The values in the table are computed ones: the electron affinity and band gap of 11 films that contain selenium, from HSE06@PBE runs in GPAW. We did not relax the structures with the same method. They had been relaxed with r2SCAN before these calculations.

| crystal | crystal structure | film | electron affinity (eV) | band gap (eV) |
|---|---|---|---|---|
| MgCdSe2(11-20) | R3m | 8.6 Å | 3.76 | 2.8 |
| BeCd4Te3Se2(010) | Cm | 4.3 Å | 3.25 | 2.9 |
| Zn3SeS2(11-20) | P3m1 | 7.7 Å | 3.34 | 3.4 |
| Zn2BeSeS2(11-20) | P3m1 | 7.5 Å | 2.94 | 3.7 |
| Mg4Se3S(11-20) | P-6m2 | 11.1 Å | 2.85 | 3.1 |
| Mg2SeS(100) | Pmmn | 9.4 Å | 3.47 | 2.1 |
| NaLuSeS(100) | I4_1md | 11.2 Å | 2.46 | 3.3 |
| MgCd5SeS5(10-10) | P31m | 12.4 Å | 4.05 | 2.7 |
| MgHgTeSe(11-20) | R3m | 8.9 Å | 3.77 | 2.2 |
| KHgSe(001) | C2/m | 7.2 Å | 2.20 | 1.5 |
| BaSe2(010) | C2/c | 7.2 Å | 2.74 | 1.6 |

In this table the electron affinity and the band gap show no clear relation to each other. Of the crystals in the table, 6 contain sulfur. Their mean band gap is 3.0 eV, while the others have a mean of 2.2 eV.